# Crystals that contain tin and their calculated band gaps

For 7 crystals that contain tin, the band gaps given below were calculated at the LDA level using PySCF 2.15.1. All calculations start from geometries previously relaxed with PBEsol. The values of mean atomic mass derive from the composition, not from the calculations.

| crystal | structure | band gap (eV) | mean atomic mass (u) |
|---|---|---|---|
| Sn3Bi2 | Pn-3m | 0.00 | 154.8 |
| TbSnAs | P-6m2 | 0.00 | 117.5 |
| HfMn6Sn6 | P6/mmm | 0.00 | 93.9 |
| CsSnCl3 | cubic perovskite | 0.47 | 71.6 |
| Si3Ge4Sn | P-43m | 0.37 | 61.7 |
| Ge2SnS3 | P3m1 | 0.20 | 60.0 |
| Sr2ZrSnO6 | P4/mmm | 3.43 | 48.1 |

In general, the mean atomic mass is lower where the band gap is larger, although the trend is not strict. The tendency does not hold for CsSnCl3 and Ge2SnS3. Although CsSnCl3 has a larger band gap (0.47 eV, against 0.20 eV for Ge2SnS3), its mean atomic mass of 71.6 u is higher than the 60.0 u of Ge2SnS3.